Calculations with EAM in LAMMPS yielded the Debye temperature, longitudinal speed of sound and Young's modulus of 12 elemental crystals, which are listed below.

| crystal | structure | elastic Debye temperature (K) | longitudinal speed of sound (km/s) | Young's modulus (GPa) |
|---|---|---|---|---|
| Ru | hcp | 551.1 | 7.61 | 507 |
| Ru | fcc | 573.6 | 7.18 | 516 |
| Mg | C2/m | 379.5 | 5.91 | 48 |
| Ti | P6/mmm | 346.3 | 5.84 | 88 |
| Ni | I4/mmm | 464.1 | 5.73 | 222 |
| Re | hcp | 385.1 | 5.38 | 442 |
| W | bcc | 378.9 | 5.19 | 406 |
| Zr | hcp | 255.2 | 4.60 | 84 |
| Ta | bcc | 257.9 | 4.12 | 183 |
| Pt | R-3m | 169.4 | 3.87 | 95 |
| W | Pm-3n | 263.3 | 3.73 | 202 |
| Au | hcp | 159.9 | 3.26 | 81 |

Of all entries, Ru (fcc) shows the highest Debye temperature, 573.6 K, and Au the lowest, 159.9 K. In general, a higher Debye temperature is accompanied by a higher longitudinal speed of sound. An exception is Ni: its Debye temperature (464.1 K) is higher than that of Mg (379.5 K), yet its longitudinal speed of sound (5.73 km/s) is lower than that of Mg (5.91 km/s). Re and Ti likewise do not follow the tendency. With 385.1 K, the Debye temperature of Re is higher than the 346.3 K of Ti, but its longitudinal speed of sound (5.38 km/s) is lower than that of Ti (5.84 km/s).